For 16 films that contain silicon we now have ionisation energy, minimum direct gap and electron affinity, calculated at the LDA level in VASP. They are all in the table. The structures used here were relaxed with r2SCAN first.

| crystal | crystal structure | film | ionisation energy (eV) | minimum direct gap (eV) | electron affinity (eV) |
|---|---|---|---|---|---|
| HfSiO4(110) | I4_1/amd | 9.3 Å | 8.2 | 4.367 | 3.825 |
| SiO2(110) | rutile | 14.8 Å | 8.2 | 3.908 | 4.289 |
| ThSiO4(110) | I4_1/amd | 5.0 Å | 7.1 | 3.732 | 3.381 |
| Y2Si2O7(010) | P2_1/c | 5.4 Å | 6.4 | 3.568 | 2.874 |
| Al2SiGeO7(010) | Cm | 7.8 Å | 7.6 | 2.937 | 4.767 |
| SiC(11-20) | wurtzite | 7.7 Å, H-capped | 5.3 | 2.895 | 2.383 |
| SnSiO4(110) | C222_1 | 15.4 Å | 8.6 | 2.756 | 6.019 |
| SiGe2(101) | I4_1/amd | 7.7 Å, H-capped | 4.6 | 1.265 | 3.471 |
| SrGaSiH(11-20) | P3m1 | 4.2 Å | 4.0 | 1.039 | 3.418 |
| Si2Ge(010) | Imm2 | 11.7 Å, H-capped | 4.6 | 0.853 | 3.776 |
| Si3Ge4C(11-20) | P3m1 | 3.7 Å | 5.0 | 0.827 | 4.343 |
| Si3Ge2C(11-20) | P3m1 | 3.6 Å | 5.2 | 0.708 | 4.545 |
| MgSiN2(11-20) | R-3m | 4.2 Å | 4.3 | 0.500 | 3.752 |
| SiGe(001) | C2/c | 9.6 Å, H-capped | 4.5 | 0.455 | 4.029 |
| Si3Sn(100) | P2/m | 17.1 Å, H-capped | 4.5 | 0.358 | 4.189 |
| MgGa2SiN4(100) | I-42m | 11.4 Å | 6.2 | 0.198 | 6.010 |

In most cases the crystal with the larger minimum direct gap also has the higher ionisation energy. SrGaSiH(11-20) and MgGa2SiN4(100) don't fit this. The minimum direct gap of SrGaSiH(11-20) is larger (1.039 eV vs. 0.198 eV), but its ionisation energy of 4.0 eV is lower than the 6.2 eV of MgGa2SiN4(100). Likewise for ThSiO4(110) and SnSiO4(110): with 3.732 eV against 2.756 eV, ThSiO4(110) has the larger minimum direct gap, yet ThSiO4(110) is the one whose ionisation energy is lower (7.1 eV vs. 8.6 eV).